Overview of change in volume per atom and distance to the site's neighbours in point defects in crystals that contain indium

Each of the 14 point defects in crystals that contain indium in the table was calculated with PET-OMAD-S in UPET, and the columns give the resulting change in volume per atom and distance to the site's neighbours.

\begin{tabular}{lrrrr}
\hline
crystal & crystal structure & defect & change in volume (\%) & mean distance to neighbours (Å) \\
\hline
GaInSb2 & Cm & 16.7\% Te & 1.482 & 2.829 \\
YScIn2N4 & Cm & 12.5\% Pb & 1.361 & 2.429 \\
GaIn3N4 & P-42m & 8.33\% Pb, +0.75\% biaxial strain in the (001) plane & 0.782 & 2.199 \\
AlInAg2Se4 & I-4 & Ge-doped, cell of 32 atoms & 0.675 & 2.443 \\
Sc4Ga2InN7 & I4mm & 7.14\% O & 0.226 & 2.289 \\
Ti3InC & Pm-3m & 12.5\% Mg & 0.052 & 2.965 \\
Ga3In5N8 & P-4 & Ge-doped, cell of 32 atoms & -0.122 & 1.903 \\
In & fcc & Hg-doped, cell of 27 atoms & -0.358 & 3.288 \\
Al3InN4 & Pm & Sc-doped, cell of 32 atoms & -0.677 & 2.052 \\
CaIn2Si2 & P4mm & 25\% Pb & -0.899 & 3.303 \\
InP & wurtzite & Al-doped, cell of 48 atoms & -0.930 & 2.395 \\
In2SbP & R3m & 12.5\% Cd & -1.140 & 2.677 \\
AlGa2InSb4 & Pmm2 & 25\% Ge & -5.044 & 2.574 \\
In2O3 & R-3c & 25\% Ga & -6.647 & 2.027 \\
\hline
\end{tabular}

The distance to the site's neighbours ranges from 1.903 Å for Ge-doped Ga3In5N8 to 3.303 Å for CaIn2Si2 with 25% Pb. In this table, distance to the site's neighbours and change in volume per atom show no clear relation. With 2.052 Å and 2.027 Å, the distance to the site's neighbours of Sc-doped Al3InN4 and In2O3 with 25% Ga is almost equal. Their change in volume per atom differs clearly, −0.677 % for Sc-doped Al3InN4 and −6.647 % for In2O3 with 25% Ga. For the 5 crystals that contain nitrogen, the mean distance to the site's neighbours comes to 2.174 Å. The remaining crystals average 2.722 Å.